Using the unnamed code with PBEsol, we obtained the mean nearest-neighbour distance, density and Fermi velocity of 7 crystals of space group Imm2, listed in the table below. The mean atomic mass column is computed from the chemical formula alone.

| crystal | mean nearest-neighbour distance (Å) | mean atomic mass (u) | density (g/cm³) | mean Fermi velocity (×10⁵ m/s) |
|---|---|---|---|---|
| PdPtW | 2.7093 | 162 | 18.181 | 5.12 |
| VNiAu | 2.5722 | 102 | 12.798 | 3.18 |
| TaMoN2 | 2.1702 | 76 | 12.328 | 5.09 |
| VCoCu | 2.4745 | 58 | 8.539 | 3.35 |
| Nb2TeC | 2.4181 | 81 | 8.406 | 4.28 |
| VZnNi | 2.4964 | 58 | 8.084 | 2.29 |
| La3Sc | 3.4680 | 115 | 6.058 | 2.16 |

La3Sc reaches the largest mean nearest-neighbour distance in the table (3.4680 Å), while TaMoN2 has the smallest (2.1702 Å). The mean nearest-neighbour distance and the mean atomic mass tend to move together. Where the mean nearest-neighbour distance is larger, the mean atomic mass is mostly higher too. An exception appears between VZnNi (mean nearest-neighbour distance 2.4964 Å, mean atomic mass 58 u) and Nb2TeC (mean nearest-neighbour distance 2.4181 Å, mean atomic mass 81 u). The mean nearest-neighbour distance is larger for VZnNi, but its mean atomic mass is lower.